None of the numbers in this table were measured. They are the density and formation energy of 15 crystals that contain iron, computed with PBE in VASP 6.6.1. Only the mean atomic mass does not come from the calculations, since it is determined by the formula.

\begin{tabular}{lrrr}
\hline
crystal & density (g/cm³) & formation energy (eV/atom) & mean atomic mass (u) \\
\hline
FePO4 (P3\_121) & 2.79 & -1.8461 & 25.14 \\
FeBO3 (R-3c) & 4.07 & -1.7872 & 22.93 \\
Fe2SbAsO6 (R3m) & 4.80 & -1.1409 & 40.44 \\
SrCaZrFeO6 (F-43m) & 5.02 & -2.5861 & 37.08 \\
La2ScFeO6 (P4/mmm) & 6.32 & -2.8341 & 47.46 \\
ScFeBi2O6 (Cm) & 6.91 & -1.7461 & 61.48 \\
CrFeBSb (Pmn2\_1) & 7.25 & 0.2280 & 60.10 \\
Fe2SbP (P-6m2) & 7.43 & -0.0785 & 66.11 \\
SmFe2Sb2 (I4/mmm) & 7.73 & -0.2671 & 101.11 \\
Fe6Co4NiPd (I4/mmm) & 8.56 & -0.0146 & 61.33 \\
MnFeCoPd (Amm2) & 8.64 & 0.0060 & 69.03 \\
Ga2Fe3Co3Rh2 (P4mm) & 9.15 & -0.2304 & 68.96 \\
MnFe3CoPd3 (Pmm2) & 9.18 & 0.0080 & 75.08 \\
Fe2Ni3Pd2Ir (Pmm2) & 11.16 & -0.0060 & 86.60 \\
HfTaFe4 (P6\_3mc) & 11.91 & -0.2500 & 97.14 \\
\hline
\end{tabular}

Crystals with a higher mean atomic mass tend to have a higher density as well. The tendency does not hold everywhere. Compared with Ga2Fe3Co3Rh2, SmFe2Sb2 has a higher mean atomic mass (101.11 u against 68.96 u) but a lower density (7.73 g/cm³ against 9.15 g/cm³). Of the two, SmFe2Sb2 is the less dense even though its atoms are heavier. The explanation lies entirely in the space they occupy: 21.72 Å³ per atom in SmFe2Sb2, against 12.52 Å³ in Ga2Fe3Co3Rh2. Another case of this kind involves Fe2SbP and Fe6Co4NiPd. With a higher mean atomic mass of 66.11 u against 61.33 u for Fe6Co4NiPd, Fe2SbP might be expected to follow the tendency, yet its density of 7.43 g/cm³ is lower than the 8.56 g/cm³ found for Fe6Co4NiPd. The atoms of Fe2SbP are heavier than those of Fe6Co4NiPd, yet Fe2SbP is still the less dense crystal. This is because its atoms are more spread out, with a volume per atom of 14.77 Å³ against 11.90 Å³. The density ranges from 2.79 g/cm³ for FePO4 up to 11.91 g/cm³ for HfTaFe4.